Calculated lattice parameter a and minimum direct gap of crystals of space group R-3m that contain sulfur

Calculations with PBEsol+D3(BJ) in GPAW 26.7.0 supply the lattice parameter a and minimum direct gap of 6 crystals of space group R-3m that contain sulfur, and these values make up the table below. Unlike the other columns, the mean atomic mass is not calculated but obtained from the formula of each crystal.

```
crystal  a (Å)  mean atomic mass (u)  minimum direct gap (eV)
GaS      3.566                    51                      1.5
Mg2SeS   3.710                    40                      2.8
CdPbS2   3.947                    96                      1.0
MgPbS2   3.846                    74                      1.3
KLaS2    4.194                    61                      2.6
NaInS2   3.753                    50                      2.1
```

The lattice parameter a is largest for KLaS2, which reaches 4.194 Å, and smallest for GaS, which has 3.566 Å. In most cases, the crystals whose mean atomic mass is higher are also those whose lattice parameter a is larger. One exception is GaS. Its mean atomic mass of 51 u exceeds the 40 u of Mg2SeS, while its lattice parameter a, at 3.566 Å, is smaller than that of Mg2SeS, at 3.710 Å.